Calculated ionisation energy, minimum direct gap and electron affinity of single layers

Listed below are the ionisation energy, minimum direct gap and electron affinity of 10 single layers. All values were calculated at the rev-vdW-DF2 level, with CP2K 2026.2 used throughout. The geometries used were obtained from a preceding relaxation with PBE+D3(BJ).

```json
[
  {"crystal": "ZrHfN2Cl2", "ionisation energy (eV)": 6.91, "minimum direct gap (eV)": 2.34, "electron affinity (eV)": 4.78},
  {"crystal": "GaSe", "ionisation energy (eV)": 6.01, "minimum direct gap (eV)": 2.05, "electron affinity (eV)": 4.07},
  {"crystal": "WMoSe4", "ionisation energy (eV)": 5.24, "minimum direct gap (eV)": 1.55, "electron affinity (eV)": 3.69},
  {"crystal": "ReSeS", "ionisation energy (eV)": 5.39, "minimum direct gap (eV)": 1.38, "electron affinity (eV)": 4.04},
  {"crystal": "ZrHf3S8", "ionisation energy (eV)": 6.59, "minimum direct gap (eV)": 1.19, "electron affinity (eV)": 5.40},
  {"crystal": "Pt3SnSe6S2", "ionisation energy (eV)": 5.60, "minimum direct gap (eV)": 1.13, "electron affinity (eV)": 4.66},
  {"crystal": "BiSbTe2Se", "ionisation energy (eV)": 5.22, "minimum direct gap (eV)": 1.12, "electron affinity (eV)": 4.41},
  {"crystal": "ZrHf2Se2S4", "ionisation energy (eV)": 6.12, "minimum direct gap (eV)": 0.93, "electron affinity (eV)": 5.29},
  {"crystal": "Hf3TiS8", "ionisation energy (eV)": 6.41, "minimum direct gap (eV)": 0.64, "electron affinity (eV)": 5.77},
  {"crystal": "ZrHfSe4", "ionisation energy (eV)": 5.71, "minimum direct gap (eV)": 0.44, "electron affinity (eV)": 5.29}
]
```

- A tendency is observed for the electron affinity to be larger where the ionisation energy is higher.
- A departure from this tendency is seen for ZrHfN2Cl2 and Hf3TiS8. Although the ionisation energy of ZrHfN2Cl2 (6.91 eV) is higher than that of Hf3TiS8 (6.41 eV), its electron affinity is smaller, at 4.78 eV against 5.77 eV.
- An exception is likewise recorded for GaSe relative to Pt3SnSe6S2. The higher ionisation energy belongs to GaSe, at 6.01 eV against 5.60 eV, yet an electron affinity of 4.07 eV is obtained for GaSe, which is smaller than the 4.66 eV of Pt3SnSe6S2.